Work function, density of states near the Fermi level and net spin moment per atom of films with (10-10) faces: calculated values

The work function, density of states near the Fermi level and net spin moment per atom of 7 films with (10-10) faces are given below. These values come from calculations with WC in SIESTA 5.4.2. The crystal structures were relaxed beforehand with PBE.

\begin{tabular}{lrrrrr}
\hline
crystal & crystal structure & film & work function (eV) & DOS within 0.2 eV of the Fermi level (states/eV per atom) & net moment per atom (μB) \\
\hline
Ti3TlAg2Ge3(10-10) & – & 12 Å, Tl at the surface & 3.42 & 0.9 & 0.04 \\
NiPd5(10-10) & P-3m1 & 4.8 Å & 5.14 & 1.8 & 0.33 \\
Ti3Ag2PdGe3(10-10) & – & 12 Å, Pd at the surface & 3.57 & 0.7 & 0.15 \\
ZnCo(10-10) & NiAs type & 6.8 Å & 4.39 & 0.9 & 0.69 \\
Ti3ZnAg2Ge3(10-10) & – & 12 Å, Zn at the surface & 3.78 & 0.7 & 0.09 \\
MnNiTe2(10-10) & P-3m1 & 7.0 Å & 4.61 & 0.6 & 0.87 \\
TiAgGe(10-10) & – & 12 Å, Ag at the surface & 3.63 & 0.8 & 0.14 \\
\hline
\end{tabular}

There is a general trend between the work function and the net spin moment per atom. It is not strict, but a larger work function mostly means a larger net spin moment per atom. An exception to the trend: Ti3ZnAg2Ge3(10-10) has a larger work function than Ti3Ag2PdGe3(10-10) (3.78 eV against 3.57 eV), but a smaller net spin moment per atom (0.09 μB against 0.15 μB). The mean net spin moment per atom depends on the group. It is 0.10 μB for the 4 crystals that contain germanium. It is 0.63 μB for those that do not. Look at the column for the net spin moment per atom. Its largest entry, 0.87 μB, is that of MnNiTe2(10-10). Its smallest entry, 0.04 μB, is that of Ti3TlAg2Ge3(10-10).